**Calculated density of states near the Fermi level and work function for films that contain silicon**

The table lists 8 films that contain silicon. For each one it gives the density of states near the Fermi level and work function. All values were calculated with SCAN in GPAW. Structure relaxation was a separate step. It used another method, PBEsol.

| crystal | crystal structure | film | DOS within 0.2 eV of the Fermi level (states/eV per atom) | work function (eV) |
|---|---|---|---|---|
| Si2GeC(11-20) | P3m1 | 10.3 Å | 0.15 | 4.5 |
| SiC(10-10) | NiAs type | 12.4 Å | 0.34 | 6.1 |
| CaLiAl4Si4(11-20) | – | 8 Å, Li at the surface | 0.41 | 5.0 |
| PdPtSiGe(100) | Pmn2_1 | 5.4 Å | 0.46 | 4.8 |
| Ta2W3Si10(110) | – | 11 Å, Ta at the surface | 0.46 | 3.8 |
| CaYAl4Si4(11-20) | – | 8 Å, Y at the surface | 0.47 | 4.0 |
| Ti2TaSi3(010) | – | 12 Å, Ta at the surface | 0.61 | 3.9 |
| CsSi(001) | Cmcm | 9.7 Å | 0.67 | 1.8 |

The density of states near the Fermi level is highest for CsSi(001) (0.67 states/eV per atom) and lowest for Si2GeC(11-20) (0.15 states/eV per atom). Compare the density of states near the Fermi level and work function columns. Mostly, where the density of states near the Fermi level is higher, the work function is smaller. Take CaLiAl4Si4(11-20) and Si2GeC(11-20). The density of states near the Fermi level of CaLiAl4Si4(11-20) is higher (0.41 states/eV per atom vs. 0.15 states/eV per atom), but its work function is larger (5.0 eV vs. 4.5 eV). This goes against the trend.